Calculated here with PBE in VASP 6.6.1: lattice parameter a and lattice parameter b of 9 crystals of space group F222 that contain silicon, one row per crystal. For reference, the mean atomic mass is read off the formula rather than calculated.

| crystal | a (Å) | mean atomic mass (u) | b (Å) |
|---|---|---|---|
| TiTaSi4 | 4.8131 | 56.86 | 8.328 |
| TiMoSi2Ge2 | 4.8300 | 57.54 | 8.527 |
| ZrNbSi4 | 4.9736 | 49.41 | 8.532 |
| NbNiSi4 | 4.6090 | 43.99 | 8.071 |
| TiWSi4 | 4.6869 | 57.34 | 8.308 |
| ZrTiSi4 | 4.9708 | 41.91 | 8.513 |
| HfCoNiSi2 | 5.2656 | 70.46 | 9.699 |
| HfWSi4 | 4.8223 | 79.11 | 8.586 |
| TiNbSi2Ge2 | 4.9406 | 57.03 | 8.538 |

HfCoNiSi2 has the largest lattice parameter a of the set, 5.2656 Å, while the smallest lattice parameter a is that of NbNiSi4, 4.6090 Å. As a rule, though with exceptions, the lattice parameter b is larger in crystals whose lattice parameter a is larger. Not every pair follows the tendency. The lattice parameter a of ZrTiSi4 is larger than that of HfWSi4 (4.9708 Å versus 4.8223 Å), while its lattice parameter b of 8.513 Å is smaller than the 8.586 Å of HfWSi4.